**The formation energy, elastic constant C11 and density of states near the Fermi level of crystals with the antifluorite structure**

For 8 crystals with the antifluorite structure, the formation energy, elastic constant C11 and density of states near the Fermi level were calculated with PBE using Quantum ESPRESSO, and the results are collected in the table below. The column for the mean atomic mass is derived from the formula of each crystal rather than from the calculations.

| crystal | formation energy (eV/atom) | C11 (GPa) | DOS within 0.2 eV of the Fermi level (states/eV per atom) | mean atomic mass (u) |
|---|---|---|---|---|
| Al2Pt | -0.88 | 172 | 0.396 | 83 |
| Ga2Pt | -0.57 | 130 | 0.423 | 112 |
| Al2Au | -0.43 | 139 | 0.305 | 84 |
| Ga2Au | -0.24 | 85 | 0.328 | 112 |
| In2Au | -0.24 | 75 | 0.351 | 142 |
| Al2Cu | -0.19 | 156 | 0.285 | 39 |
| In2Cd | 0.05 | 37 | 0.396 | 114 |
| V2Ni | 0.46 | 186 | 1.926 | 54 |

Among these crystals, the elastic constant C11 is highest for V2Ni (186 GPa) and lowest for In2Cd (37 GPa). A tendency can be observed for the mean atomic mass to be lower in crystals whose elastic constant C11 is higher, though not without exceptions. Al2Pt departs from this tendency: its elastic constant C11 is higher than that of Al2Cu (172 GPa against 156 GPa), yet its mean atomic mass is higher (83 u against 39 u). A mean elastic constant C11 of 156 GPa is found for the 3 crystals that contain aluminium, compared with 103 GPa for the rest of the table.